Here are the density, volume per atom and band gap I calculated for 12 crystals that contain magnesium, using r2SCAN as implemented in VASP. The mean atomic mass follows from the formula of each crystal and is not one of the calculated results.

```
crystal          structure  density (g/cm³)  volume per atom (Å³)  band gap (eV)  mean atomic mass (u)
La4Mg3InAg8          Pm-3m              7.1                 23.57            0.0                100.40
MgBrF             P6_3/mmc              3.0                 22.94            4.7                 41.07
Mg4Ga2Ag2Se3S5          P1              3.8                 23.36            2.4                 53.10
Li2MgTl            Heusler              5.4                 18.62            0.0                 60.64
MgH2                  Pbcn              1.5                  9.80            4.3                  8.77
Mg4Si3GeN8              P1              3.5                 10.85            4.4                 22.89
MgSc2O4                R3m              3.5                 12.20            3.3                 25.46
MgAl2AgAu2           P-3m1              9.6                 16.74            0.0                 96.68
Mg5ZnCdSe7            Imm2              4.9                 20.60            0.8                 60.87
MgZnC2N4        I2_12_12_1              2.6                 13.41            4.2                 21.22
MgNiPI                Pmm2              4.1                 24.27            0.0                 60.22
Mg3Zn2CdTe6           P3m1              4.6                 32.26            1.6                 90.14
```

The mean atomic mass follows the volume per atom fairly well, in the sense that crystals whose volume per atom is larger mostly have a higher mean atomic mass too. Mg4Ga2Ag2Se3S5 and MgAl2AgAu2 go against the trend. With a volume per atom of 23.36 Å³, Mg4Ga2Ag2Se3S5 lies above MgAl2AgAu2 at 16.74 Å³, while its mean atomic mass is lower, at 53.10 u against 96.68 u. La4Mg3InAg8 and Mg4Ga2Ag2Se3S5 have nearly the same volume per atom, 23.57 Å³ and 23.36 Å³, yet their mean atomic masses differ clearly, at 100.40 u and 53.10 u.